Screening of single layers: effective electron mass, minimum direct gap and mean nearest-neighbour distance

Listed below are the effective electron mass, minimum direct gap and mean nearest-neighbour distance of 8 single layers, as obtained from calculations at the rVV10 level with VASP.

```
crystal  electron mass (mₑ)  minimum direct gap (eV)  mean nearest-neighbour distance (Å)
MoSe2                  0.57                      1.4                                2.573
AsSe2                  0.55                      1.7                                2.427
HfS2                   0.44                      2.1                                2.568
Hf4SeS7                0.41                      1.1                                2.575
Sn4SeS7                0.39                      1.2                                2.632
WTe2                   0.32                      1.0                                2.773
SiS2                   0.28                      1.9                                2.337
Bi2Te3                 0.08                      1.0                                3.153
```

In the majority of cases, the crystals of larger mean nearest-neighbour distance are those of smaller minimum direct gap. An exception is HfS2. Its mean nearest-neighbour distance (2.568 Å) is larger than that of AsSe2 (2.427 Å), yet its minimum direct gap, 2.1 eV, is larger than the 1.7 eV of AsSe2.